**Density and formation energy for a set of crystals of space group P4/nmm that contain fluorine**

The density and formation energy of 8 crystals of space group P4/nmm that contain fluorine were calculated with SevenNet-l3i5+D3(BJ) in SevenNet 0.13.0, and the results are collected in the following table.

```
crystal     density (g/cm³)  formation energy (eV/atom)
Na2InH4O4F              2.8                     -1.4964
BaHgAsF                 7.8                     -1.7800
BaCdAsF                 6.1                     -1.9149
BiOF                    9.3                     -1.9240
SrBiS2F                 5.6                     -1.9302
BaZnAsF                 5.8                     -1.9316
BaMgAsF                 4.6                     -2.1023
BaLiTeF                 5.0                     -2.3760
```

Density and formation energy do not appear to be related in any clear way here. The formation energy ranges from -2.3760 eV/atom for BaLiTeF to -1.4964 eV/atom for Na2InH4O4F.